Here we compare 16 crystals of space group C2/m that contain gold by their density, density of states near the Fermi level and formation energy. The values are not measured but calculated, with PBEsol in GPAW.

| crystal | density (g/cm³) | DOS within 0.2 eV of the Fermi level (states/eV per atom) | formation energy (eV/atom) |
|---|---|---|---|
| In2AgAu3 | 13.668 | 0.260 | -0.0873 |
| InAu2 | 14.956 | 0.261 | -0.1429 |
| Cu3Au2 | 13.944 | 0.273 | -0.0188 |
| AgAu4 | 17.355 | 0.275 | -0.0287 |
| Li2Au5 | 14.590 | 0.279 | -0.2694 |
| In2Au3Sn | 12.498 | 0.294 | -0.1209 |
| Cu3AuSn4 | 9.245 | 0.317 | -0.1142 |
| CuAu3Sn4 | 10.914 | 0.324 | -0.1901 |
| In3Au | 9.632 | 0.407 | -0.0891 |
| In4Au | 9.147 | 0.412 | -0.0677 |
| In2Ag2Au3Bi3 | 11.664 | 0.426 | 0.0106 |
| ZrHfAu4 | 16.069 | 0.487 | -0.6357 |
| Zr2Hf2CuAu | 11.427 | 0.555 | -0.2941 |
| Hf4ZnAu | 13.838 | 0.557 | -0.3252 |
| Au3Pd2Ir | 17.446 | 0.939 | 0.1429 |
| CoCuAu2 | 14.771 | 1.007 | 0.2337 |

No crystal in the table exceeds Au3Pd2Ir in density, which reaches 17.446 g/cm³ there, and none falls below In4Au, at 9.147 g/cm³. Ordering the crystals by formation energy does not bring any evident order to their density. The 3 crystals that contain tin have a mean density of 10.886 g/cm³, the others one of 13.731 g/cm³.